# The band gap and mean nearest-neighbour distance of selected crystals of space group R-3m that contain nitrogen, as calculated

For 10 crystals of space group R-3m that contain nitrogen, we report the band gap and mean nearest-neighbour distance as obtained from calculations with r2SCAN, run in VASP. No calculation is needed for the mean atomic mass, which is obtained from the composition given by the formula.

```
crystal     band gap (eV)  mean atomic mass (u)  mean nearest-neighbour distance (Å)
Hf5Si4N              0.00                101.88                               2.5620
Zr2Hf2CN3            0.00                 74.18                               2.2828
Hf3Ge3N8             0.00                 61.82                               1.9743
Hf3Ti4N7             0.00                 58.93                               2.1759
Sc2AlIn2N5           1.83                 41.66                               2.2267
RbN3                 4.47                 31.87                               1.6387
Sc5Al3N8             0.81                 26.11                               2.1527
MgZn3C4N8            2.44                 23.78                               1.4653
KN3                  4.71                 20.28                               1.5972
NaN3                 4.43                 16.25                               1.5046
```

Looking at the mean atomic mass and the band gap side by side, one tends to fall as the other rises: a higher mean atomic mass mostly comes with a smaller band gap. One departure from this trend is RbN3: its mean atomic mass of 31.87 u is higher than that of MgZn3C4N8 (23.78 u), yet its band gap, 4.47 eV, is larger than the 2.44 eV of MgZn3C4N8. In the series NaN3 4.43 eV, KN3 4.71 eV, RbN3 4.47 eV, where only one element changes as it moves down its group, the band gap does not change in one direction throughout.